# Results for crystals of three elements: density and Debye temperature

The table below gives the density and Debye temperature of 17 crystals of three elements. All values were calculated with PBE in GPAW.

\begin{tabular}{lrr}
\hline
crystal & density (g/cm³) & elastic Debye temperature (K) \\
\hline
LaPt2Sn (P4/mmm) & 12.28 & 160.4 \\
WSiGe (I4mm) & 10.82 & 509.7 \\
HfPbO3 (cubic perovskite) & 9.94 & 400.4 \\
Ru2SiAs (Heusler) & 9.25 & 440.8 \\
BaSrPb6 (Fm-3m) & 9.22 & 152.3 \\
FeCoB2 (Amm2) & 7.15 & 752.1 \\
SnPbSe2 (R-3m) & 6.98 & 217.4 \\
YZn2Cu (Heusler) & 6.75 & 202.7 \\
CaSnTe2 (P4/mmm) & 5.22 & 213.7 \\
BeSnAs2 (R3m) & 5.03 & 319.8 \\
Zn2TeS (R3m) & 4.91 & 263.4 \\
Si2GeSn (P-4m2) & 4.13 & 370.3 \\
Si4GeSn (I-4m2) & 3.61 & 427.9 \\
BaSrCl4 (Pmmn) & 3.25 & 204.4 \\
Sc3GaSi (Pm-3m) & 3.15 & 401.1 \\
SiSeS (I2\_12\_12\_1) & 3.05 & 260.4 \\
ZrSiO4 (F-43m) & 2.13 & 359.5 \\
\hline
\end{tabular}

Of the crystals in the table, FeCoB2 has the highest Debye temperature (752.1 K) and BaSrPb6 the lowest (152.3 K). In this table, the Debye temperature and the density show no clear relation. Two crystals of nearly equal Debye temperature, HfPbO3 at 400.4 K and Sc3GaSi at 401.1 K, have a clearly different density, namely 9.94 g/cm³ and 3.15 g/cm³.